This table gives calculated values of the volume per atom and density for 10 crystals of three elements. All values come from r2SCAN calculations run in the unnamed code.

| crystal | structure | volume per atom (Å³) | density (g/cm³) |
|---|---|---|---|
| NbV2C3 | P-3m1 | 9.7 | 6.575 |
| Ta6VC7 | Immm | 10.9 | 13.344 |
| Hf2Nb5N7 | C2/m | 11.0 | 9.893 |
| KTaO3 | R3m | 12.7 | 7.004 |
| Ti6NO | P-31c | 13.6 | 4.842 |
| LiInO | P-42m | 16.4 | 4.636 |
| CaPt2P2 | I4/mmm | 16.9 | 9.663 |
| Pb7Se2S5 | C2/m | 27.4 | 7.645 |
| HfSnSe4 | Cm | 29.9 | 5.669 |
| Tl6BiSb5 | P-4m2 | 38.1 | 7.416 |

If you sort the crystals by density, the volume per atom column shows no clear pattern. To get the density, divide the mean atomic mass (in u) by the volume per atom (in Å³) and multiply by 1.6605. The result is in g/cm³.

The highest density in the table belongs to Ta6VC7 and the lowest density to LiInO. Averaged over the 3 crystals that contain oxygen, the density comes to 5.494 g/cm³. The other crystals average 8.601 g/cm³.